**Table of formation energy, density and volume per atom for crystals that contain magnesium**

This section collects formation energy, density and volume per atom for 11 crystals that contain magnesium. All values are my own PBE+D3(BJ) results from CP2K.

| crystal | structure | formation energy (eV/atom) | density (g/cm³) | volume per atom (Å³) |
|---|---|---|---|---|
| MgGeN2 | Pna2_1 | -0.646 | 4.3 | 12.0 |
| MgO | P6_3/mmc | -2.646 | 2.9 | 11.4 |
| MgCdGe2As4 | P222_1 | -0.124 | 4.8 | 25.1 |
| MgAg | CsCl type | -0.232 | 6.2 | 17.8 |
| MgAl2 | Cmcm | 0.057 | 2.4 | 17.8 |
| MgSiN2 | Pna2_1 | -1.288 | 3.1 | 10.7 |
| CaMg2Bi2 | P-3m1 | -0.560 | 5.7 | 29.6 |
| MgZnCd2Sn4O12 | R3 | -1.527 | 6.5 | 12.6 |
| MgO | Pm-3n | -2.472 | 2.2 | 15.1 |
| CaMg | Imma | -0.006 | 1.7 | 31.4 |
| MgCd4O5 | R3m | -1.294 | 5.8 | 15.8 |

Crystals with a higher formation energy mostly have a larger volume per atom as well. The tendency does not hold for MgSiN2 and MgO (Pm-3n). Although MgSiN2 has the higher formation energy, -1.288 eV/atom compared with -2.472 eV/atom, its volume per atom of 10.7 Å³ is smaller than the 15.1 Å³ of MgO (Pm-3n). Another case I noted: the formation energy of MgAl2 is higher than that of CaMg2Bi2 (0.057 eV/atom and -0.560 eV/atom), while its volume per atom, at 17.8 Å³, is smaller than the 29.6 Å³ I obtained for CaMg2Bi2. Averaged over the 4 crystals that contain oxygen, the formation energy is -1.985 eV/atom. For the rest it is -0.400 eV/atom.